Results for crystals of space group P2_1/m that contain tellurium: lattice parameter b and density

The following 11 crystals of space group P2_1/m that contain tellurium were calculated with LDA. The program was CP2K 2026.2. The table shows their lattice parameter b and density.

| crystal | b (Å) | density (g/cm³) |
|---|---|---|
| SbAsTe2Se | 4.05 | 6.40 |
| BiSbTe2Se | 4.23 | 7.26 |
| SnBiSbTe4 | 4.34 | 7.15 |
| SnPbTeSe | 4.32 | 7.72 |
| Mo2Te3Se | 3.45 | 7.65 |
| TiMoTeSe3 | 3.41 | 6.70 |
| InSbTe2Se | 4.15 | 6.59 |
| BiSbTe3 | 4.32 | 7.32 |
| ZrTe3 | 3.85 | 7.00 |
| MoTe2 | 3.48 | 7.84 |
| ScSbTe2Se | 4.01 | 5.85 |

Here the lattice parameter b does not follow the density in any clear way. In density, SnPbTeSe and Mo2Te3Se are nearly alike, at 7.72 g/cm³ and 7.65 g/cm³. In lattice parameter b they differ clearly, at 4.32 Å and 3.45 Å.